# Density, mean nearest-neighbour distance and formation energy of crystals that contain tellurium

The following table gathers 16 crystals that contain tellurium. For each of them, the density, mean nearest-neighbour distance and formation energy were obtained by calculation with PBE in VASP. PBE usually gives volumes slightly larger than measured, and so densities slightly too low.

```
crystal        structure  density (g/cm³)  mean nearest-neighbour distance (Å)  formation energy (eV/atom)
RbK3Pd6Te8            C2            5.399                                2.910                     −0.6326
Na2Te           P6_3/mmc            3.406                                3.183                     −0.8639
PdPtTe4             C2/m            8.811                                2.723                     −0.3618
Ti3Te4              C2/m            6.404                                2.759                     −0.7209
CdTe              P3_221            6.176                                2.893                     −0.3514
Cd4Te3S            P-4m2            5.363                                2.768                     −0.4780
K4PbTeC              R3m            2.673                                2.997                      0.0447
Si2GeSnTe8            P3            3.438                                2.579                      0.1924
CdSnTeSe             R3m            6.434                                2.986                     −0.3558
RbCuTe            P4/nmm            5.056                                3.027                     −0.4857
GeSnSb2Te2Se3         Cm            5.648                                2.734                     −0.1960
Y6TeO12              R-3            5.387                                2.116                     −3.1574
Mg4Zn4Te5Se3          Pm            4.357                                2.612                     −0.7406
Ga2In6Te7S          Amm2            5.736                                2.867                     −0.3031
CdSn2Te2Se        P2_1/m            6.345                                3.036                     −0.3264
Cd7Te5Se2            R3m            5.464                                2.786                     −0.4916
```

The density spans a range from 2.673 g/cm³ for K4PbTeC up to 8.811 g/cm³ for PdPtTe4. Between the density and the formation energy no clear relation can be seen in this table. A similar density does not mean a similar formation energy, as Y6TeO12 and Cd7Te5Se2 show. Their density is 5.387 g/cm³ and 5.464 g/cm³, their formation energy −3.1574 eV/atom and −0.4916 eV/atom.